The change in volume per atom, maximum gap near the Fermi level and distance to the site's neighbours of selected point defects in crystals that contain phosphorus, as calculated

Each row of the table corresponds to one of 6 point defects in crystals that contain phosphorus and gives its change in volume per atom, maximum gap near the Fermi level and distance to the site's neighbours. The values were calculated with r2SCAN+D3(BJ) using the unnamed plane-wave code.

| crystal | crystal structure | defect | change in volume (%) | max. gap near the Fermi level (eV) | mean distance to neighbours (Å) |
|---|---|---|---|---|---|
| AlB2PN2 | Cm | 8.33% O | −2.868 | 0.679 | 1.42 |
| ZnSnP2 | P-4m2 | Si-doped, cell of 32 atoms | 0.314 | 0.606 | 2.45 |
| GaP | R-3m | In-doped, cell of 52 atoms | 0.959 | 0.999 | 2.53 |
| Al2PBrCl2 | P2/m | Zr-doped, cell of 24 atoms | 2.144 | 1.113 | 2.56 |
| In3CuP2Te2 | P-4m2 | Ge-doped, cell of 32 atoms | 0.623 | 0.430 | 2.57 |
| AlP | zinc blende | 12.5% Br | 3.850 | 0.968 | 2.96 |

The distance to the site's neighbours is largest for AlP with 12.5% Br, with 2.96 Å, and smallest for AlB2PN2 with 8.33% O, with 1.42 Å. A larger distance to the site's neighbours mostly goes together with a larger change in volume per atom in this set, with some exceptions. Set against In-doped GaP, Ge-doped In3CuP2Te2 breaks the pattern: with 2.57 Å its distance to the site's neighbours is larger than the 2.53 Å of In-doped GaP, but with 0.623 % its change in volume per atom is smaller than the 0.959 % of In-doped GaP.